The change in volume per atom and maximum gap near the Fermi level of selenium-doped crystals that contain sulfur

We calculate the change in volume per atom and maximum gap near the Fermi level of 7 selenium-doped crystals that contain sulfur with r2SCAN, using VASP 6.6.1, and collect the values in the table below.

\begin{tabular}{lrrrr}
\hline
crystal & crystal structure & defect & change in volume (\%) & max. gap near the Fermi level (eV) \\
\hline
CdHgS2 & R3m & Se-doped, cell of 28 atoms & 0.91 & 0.46 \\
Cd5Te4S & R3m & Se-doped, cell of 30 atoms & -1.32 & 0.71 \\
MgS & rock salt & Se-doped, cell of 32 atoms & 1.04 & 3.34 \\
CuAgS & Pnma & Se-doped, cell of 24 atoms & 0.94 & 0.65 \\
FeS2 & Pnnm & Se-doped, cell of 24 atoms & 1.40 & 1.24 \\
BaS2 & C2/c & Se-doped, cell of 24 atoms & 0.84 & 1.82 \\
CdZnS2 & P3m1 & Se-doped, cell of 36 atoms & 0.84 & 1.86 \\
\hline
\end{tabular}

We find no clear connection between the maximum gap near the Fermi level and the change in volume per atom of these crystals. The maximum gap near the Fermi level is largest for Se-doped MgS, at 3.34 eV, and smallest for Se-doped CdHgS2, at 0.46 eV.